The values in this table come from LAK calculations in VASP 6.6.1 and cover the effective electron mass and minimum direct gap of 8 crystals that contain zinc. The crystal structures come from a prior relaxation with PBEsol.

```
crystal,electron mass (mₑ),minimum direct gap (eV)
ScZn2CuS4 (I-42m),0.75,2.371
Na2Zn2CS (P4mm),0.20,1.543
Zn5TeS4 (I-4m2),0.22,2.101
Zn2Te3O8 (C2/c),1.74,3.800
Zn3Be3Se5S (P3m1),0.30,3.165
Zn4SiSnO8 (C2/m),0.28,2.202
Mg2ZnCdO4 (P4/mmm),0.25,3.271
Zn4CdSe5 (R3m),0.15,1.896
```

The table shows a tendency for the minimum direct gap to increase along with the effective electron mass. ScZn2CuS4 departs from this tendency: its effective electron mass is larger than that of Mg2ZnCdO4 (0.75 mₑ against 0.25 mₑ), yet its minimum direct gap is smaller (2.371 eV against 3.271 eV). Zn2Te3O8 has the largest minimum direct gap in the table, at 3.800 eV, and Na2Zn2CS the smallest, at 1.543 eV.